**Calculated density, lattice parameter c and mean nearest-neighbour distance of crystals of space group Pm that contain boron**

Here we look at 9 crystals of space group Pm that contain boron. Their density, lattice parameter c and mean nearest-neighbour distance were calculated with PBEsol, using CP2K, and are collected in the table.

| crystal | density (g/cm³) | c (Å) | mean nearest-neighbour distance (Å) |
|---|---|---|---|
| Al2In4B2Sb3As5 | 5.2 | 7.269 | 2.3912 |
| ScGa2BP4 | 3.5 | 6.591 | 2.1981 |
| Co2NiPtB4 | 10.2 | 5.599 | 1.9665 |
| FeCo2PtB4 | 10.3 | 5.379 | 1.9696 |
| FeCo2PdB4 | 8.2 | 5.352 | 1.9578 |
| CrCoNi2B4 | 7.2 | 5.285 | 1.9567 |
| CrCo2NiB4 | 7.2 | 5.261 | 1.9566 |
| MnCo2NiB4 | 7.4 | 5.202 | 1.9570 |
| FeCo2NiB4 | 7.5 | 5.129 | 1.9496 |

Looking down the lattice parameter c column, the largest value belongs to Al2In4B2Sb3As5 (7.269 Å) and the smallest to FeCo2NiB4 (5.129 Å). As a rule, the lattice parameter c and the mean nearest-neighbour distance rise together here, although the rule need not hold for every pair. Check Co2NiPtB4 and FeCo2PtB4 for yourself. Co2NiPtB4 has the larger lattice parameter c (5.599 Å, against 5.379 Å for FeCo2PtB4), yet its mean nearest-neighbour distance (1.9665 Å) is smaller than that of FeCo2PtB4 (1.9696 Å). Consider FeCo2NiB4 5.129 Å, FeCo2PdB4 5.352 Å, FeCo2PtB4 5.379 Å. Here a single element moves down its group, and the lattice parameter c grows at each step.